The table below lists the birefringence, density, band gap and volume per atom of 9 crystals of four elements, calculated with PBE in VASP.

```
crystal     structure  birefringence, extraordinary less ordinary index  density (g/cm³)  band gap (eV)  volume per atom (Å³)
Cs2NaLaCl6      Fm-3m                                             0.000            3.072           4.72                34.614
CsCaBrCl2      P4/mmm                                             0.013            3.109           4.92                34.587
Cs2NaYCl6       Fm-3m                                             0.000            3.030           5.11                32.359
Ba3SrCl4F4       I4mm                                            -0.013            4.298           5.51                23.098
BaSrZr2O6        I4mm                                            -0.005            5.620           3.25                14.873
NaZr2BiO6        P4mm                                            -0.025            5.756           2.78                14.723
Li5CuSO2       P4/mmm                                            -0.036            2.363           2.40                12.670
MgSc4ZnO8       F-43m                                             0.000            3.850           3.51                12.245
Ti2SiSnO8       I-4m2                                             0.010            4.614           2.23                11.112
```

Among these crystals, the birefringence is highest for CsCaBrCl2 (0.013) and lowest for Li5CuSO2 (-0.036). No clear connection between the volume per atom and the birefringence can be discerned in these data.

The band gaps reported here were obtained with PBE, which usually underestimates them relative to measurement.